Calculated change in volume per atom and distance to the site's neighbours of 14 point defects in crystals that contain boron. Method PBE, program VASP.

| crystal | crystal structure | defect | change in volume (%) | mean distance to neighbours (Å) |
|---|---|---|---|---|
| ScNbIr6B | F-43m | Ta-doped, cell of 36 atoms | 0.0 | 2.841 |
| SiPbB2O6 | R-3 | Sb-doped, cell of 40 atoms | 0.0 | 2.579 |
| TaAlB4 | Pmmm | Ga-doped, cell of 24 atoms | 1.6 | 2.480 |
| InBBiAs | R3m | 14.3% Se | -0.9 | 2.362 |
| OsB2 | Pmmn | P-doped, cell of 24 atoms | 4.0 | 2.124 |
| Co2B | I4/mcm | 25% C | -0.7 | 2.106 |
| BP | wurtzite | Si-doped, cell of 36 atoms | 0.3 | 2.022 |
| LuNi2B2C | I4/mmm | 25% Fe | -0.2 | 2.005 |
| YB2 | P6/mmm | C-doped, −1% biaxial strain in the (0001) plane, cell of 24 atoms | -0.2 | 1.856 |
| ScBO3 | R-3c | Zn-doped, cell of 40 atoms | 2.7 | 1.834 |
| MoB2 | P6_3/mmc | 3.12% C | -0.3 | 1.692 |
| B5PN4 | R3m | 25% C | 2.2 | 1.642 |
| Al2GaB2N5 | R3m | 6.67% C | 1.2 | 1.530 |
| LaBO3 | P2_1/m | N-doped, cell of 30 atoms | 0.6 | 1.420 |

Here, knowing change in volume per atom says little about distance to the site's neighbours. Distance to the site's neighbours is largest for Ta-doped ScNbIr6B (2.841 Å) and smallest for N-doped LaBO3 (1.420 Å).